For 16 crystals that contain vanadium, we worked out the elastic constant C11, shear modulus and mean nearest-neighbour distance. The method was PET-MAD-S 1.6, and the program was UPET. The table shows the values.

| crystal | structure | C11 (GPa) | shear modulus (GPa) | mean nearest-neighbour distance (Å) |
|---|---|---|---|---|
| ZrVRu | P-62m | 217.2 | 30 | 2.61 |
| V2Ga | I4/mmm | 185.6 | 56 | 2.58 |
| Ta3V3GaGe | R3 | 251.6 | 69 | 2.54 |
| V2Al5 | P4/mbm | 239.5 | 74 | 2.64 |
| VMoC | I-4m2 | 493.4 | 98 | 1.99 |
| Ba2VGaO6 | Fm-3m | 265.2 | 105 | 2.10 |
| La2VMoN4 | P-6m2 | 314.4 | 107 | 2.25 |
| V4MoSi3 | I4/mcm | 409.2 | 115 | 2.45 |
| Ti3VAl2N2 | P3m1 | 262.9 | 116 | 2.23 |
| HfNbVN3 | I4mm | 440.4 | 119 | 2.11 |
| Ti3V3Al2C4 | P-3m1 | 313.7 | 130 | 2.17 |
| Hf2VN3 | P-3m1 | 417.1 | 141 | 2.18 |
| Ta2V3CN4 | I4/mmm | 454.9 | 142 | 2.06 |
| VMoC2 | R-3m | 442.4 | 146 | 2.11 |
| TiV2C3 | P-3m1 | 443.6 | 167 | 2.10 |
| VWN2 | P-6m2 | 541.3 | 179 | 2.12 |

The highest shear modulus belongs to VWN2, with 179 GPa. The lowest shear modulus belongs to ZrVRu, with 30 GPa. Crystals with a higher elastic constant C11 mostly have a higher shear modulus as well. This is a trend, not a strict rule. VMoC does not fit the trend when compared with Ti3V3Al2C4. It has the higher elastic constant C11 of the two (493.4 GPa and 313.7 GPa). However, its shear modulus is lower (98 GPa and 130 GPa). Taking only the 3 crystals that contain gallium, the mean shear modulus is 77 GPa. Taking all the others, it is 120 GPa.